Calculated maximum atomic spin moment and maximum gap near the Fermi level of aluminium vacancies

We calculated the maximum atomic spin moment and maximum gap near the Fermi level of 7 aluminium vacancies with PBE. The runs were done in ABINIT. The table shows the results.

| crystal | crystal structure | defect | max. spin moment of an atom (μB) | max. gap near the Fermi level (eV) |
|---|---|---|---|---|
| YAl3O6 | C2/m | Al vacancy (6-fold site), cell of 29 atoms | 0.327 | 4.5 |
| ScAl2GaO6 | R3 | Al vacancy (site 2 of 2), cell of 39 atoms | 0.392 | 3.9 |
| AlBN2 | P-4m2 | Al vacancy, cell of 31 atoms | 0.206 | 2.7 |
| AlInO3 | R3c | Al vacancy, cell of 39 atoms | 0.371 | 2.2 |
| Al3GaB2N6 | Cm | Al vacancy (site 2 of 3), cell of 35 atoms | 0.364 | 2.1 |
| Al3Ga2InP6 | P31m | Al vacancy, cell of 35 atoms | 0.092 | 1.3 |
| Al6GaBN8 | P-42m | Al vacancy (site 3 of 3), cell of 31 atoms | 0.406 | 1.2 |

In this table, the maximum gap near the Fermi level does not follow the maximum atomic spin moment in any clear way.